A table of crystals of space group Cmm2 and their band gap and shear modulus

This table covers 11 crystals of space group Cmm2. Its columns show the band gap and shear modulus. Each value is the result of a calculation with PBEsol, done in VASP. Band gaps calculated with PBEsol are usually smaller than measured ones.

```
crystal	band gap (eV)	shear modulus (GPa)
TaAu3Te2Se2	0.654	17.9
TaWMo2Si8	0.000	166.2
Zn3CdSe2S2	1.213	26.3
TaNbW2Si8	0.000	171.9
ZnCd3Te2S2	0.481	17.6
Li3TaTe2Se2	1.969	4.5
ZnIn2Se2S2	0.968	21.5
TiTaW2	0.000	75.4
Si5Sn2Pb	0.000	33.7
Zn3SnSe2S2	0.288	18.1
Mg3CdSe2S2	2.099	16.4
```

TaNbW2Si8 has the highest shear modulus in the table, at 171.9 GPa. Li3TaTe2Se2 has the lowest, at 4.5 GPa. The shear modulus and the band gap tend to move in opposite directions. Where the shear modulus is higher, the band gap is usually smaller. The tendency does not hold for Zn3CdSe2S2 and ZnCd3Te2S2. With 26.3 GPa against 17.6 GPa, Zn3CdSe2S2 has the higher shear modulus, but with 1.213 eV against 0.481 eV, its band gap is larger. The 3 crystals that contain tungsten have a mean shear modulus of 137.8 GPa. The others average 19.5 GPa.